## Films with (10-10) faces: density of states near the Fermi level, surface energy and work function

Using PBEsol as implemented in GPAW, we obtain the density of states near the Fermi level, surface energy and work function of 20 films with (10-10) faces, shown in the table.

```
crystal,crystal structure,film,DOS within 0.2 eV of the Fermi level (states/eV per atom),surface energy (J/m²),work function (eV)
CsC8(10-10),P6/mmm,12.9 Å,0.522,2.6,2.8
Mg5In(10-10),P-62m,19.2 Å,0.431,0.8,3.5
Zr2AlN(10-10),P6_3/mmc,14.0 Å,0.591,2.4,3.8
Zr(10-10),hcp,13.8 Å,1.274,1.8,3.9
ScNbC2(10-10),R-3m,5.5 Å,0.724,3.8,3.9
Hf(10-10),hcp,11.0 Å,1.274,2.1,4.0
ZrTi2N3(10-10),P-3m1,5.3 Å,0.554,3.0,4.1
Ta2GaC(10-10),P6_3/mmc,8.0 Å,0.582,3.1,4.3
ZrV2N3(10-10),P-3m1,7.8 Å,0.559,2.2,4.4
ScAgGe(10-10),P-62m,9.8 Å,0.612,1.6,4.4
CuAu3Sn4(10-10),P-3m1,11.1 Å,0.478,0.8,4.4
CoTe(10-10),NiAs type,10.0 Å,0.888,0.7,4.6
CoAg(10-10),R-3m,4.6 Å,1.378,1.4,4.7
Co2Cu(10-10),P-3m1,4.3 Å,1.030,2.6,4.7
TaC(10-10),P6_3mc,14.7 Å,0.361,2.3,4.8
Co2Rh(10-10),P-3m1,8.9 Å,1.259,2.9,4.8
CoRh(10-10),R-3m,3.8 Å,1.599,2.6,4.8
NiPdSi(10-10),P-62m,21.1 Å,0.279,2.1,4.8
VPtSi(10-10),P6_3/mmc,7.3 Å,0.916,1.8,5.0
MnZnSe2(10-10),P-3m1,13.0 Å,0.317,0.5,5.0
```

We find no clear connection between the density of states near the Fermi level and the surface energy of these crystals. For the 5 crystals that contain cobalt, we find a mean density of states near the Fermi level of 1.231 states/eV per atom. The remaining crystals average 0.632 states/eV per atom. Of all crystals listed, CoRh(10-10) shows the highest density of states near the Fermi level, at 1.599 states/eV per atom, while NiPdSi(10-10) shows the lowest, at 0.279 states/eV per atom.